Birefringence, refractive index and minimum direct gap of crystals that contain oxygen

Calculations with PBEsol in the unnamed code were carried out for 9 crystals that contain oxygen, and the resulting birefringence, refractive index and minimum direct gap are collected in the table.

| crystal | structure | birefringence, extraordinary less ordinary index | long-wavelength refractive index | minimum direct gap (eV) |
|---|---|---|---|---|
| AlAgO2 | P6_3/mmc | -0.171 | 2.455 | 2.615 |
| ZrO2 | P4_2/nmc | -0.130 | 2.365 | 4.116 |
| TiO2 | I4_1/amd | -0.112 | 2.581 | 2.442 |
| ScZnGaO4 | R3m | -0.022 | 2.111 | 2.372 |
| LaAlO3 | R-3c | -0.018 | 2.187 | 3.967 |
| Al2O3 | R-3c | -0.011 | 1.812 | 6.030 |
| SrTiO3 | cubic perovskite | 0.000 | 2.511 | 2.193 |
| SrTiO3 | I4/mcm | 0.006 | 2.515 | 1.977 |
| RbReO4 | I4_1/a | 0.030 | 1.637 | 4.310 |

The smallest minimum direct gap is obtained for SrTiO3 (I4/mcm) (1.977 eV) and the largest minimum direct gap for Al2O3 (6.030 eV). A larger minimum direct gap mostly goes together with a lower refractive index in this table. An exception is found for AlAgO2 and ScZnGaO4: AlAgO2 has the larger minimum direct gap of the two (2.615 eV against 2.372 eV), yet its refractive index is higher (2.455 against 2.111). A further exception is found for TiO2 and SrTiO3 (cubic perovskite): TiO2 has the larger minimum direct gap of the two (2.442 eV against 2.193 eV), yet its refractive index is higher (2.581 against 2.511). The 3 crystals that contain titanium have a mean minimum direct gap of 2.204 eV. For the remaining crystals it is 3.902 eV.